## Crystals that contain iron: degree of spin polarisation near the Fermi level and volume per atom

I calculated the degree of spin polarisation near the Fermi level and volume per atom of 12 crystals that contain iron with PBEsol, running Quantum ESPRESSO, and set out the values in the table below.

```
crystal             degree of spin polarisation (%)  volume per atom (Å³)
Fe2CoNiB4 (Pm)                                 61.1                  7.64
Mn4FeNiB4 (C2/m)                               15.6                  8.53
Fe4CoO5 (I4/mmm)                               97.2                  9.50
MnFe (R-3m)                                     6.9                 10.11
BaZrFe2O6 (P4/mmm)                             62.6                 10.68
MnFe2Co2 (C2/m)                                13.3                 11.00
Fe3Si (Pm-3n)                                   7.0                 11.01
MnFe5Co2NiPt (Pm)                              24.1                 11.51
Fe2CoNi3Pd2 (C2/m)                             62.5                 11.85
MnFeCoPd (Pmmm)                                54.0                 12.67
FePt (WC type)                                 48.9                 13.47
AlFe3Ge (Pm-3m)                                66.4                 15.60
```

Between degree of spin polarisation near the Fermi level and volume per atom the table shows no evident connection. Of the crystals in the table, Fe4CoO5 has the highest degree of spin polarisation near the Fermi level, 97.2 %, and MnFe the lowest, 6.9 %. I have separated the 5 crystals that contain manganese from the rest. Their mean degree of spin polarisation near the Fermi level is 22.8 %, against 58.0 % for the others.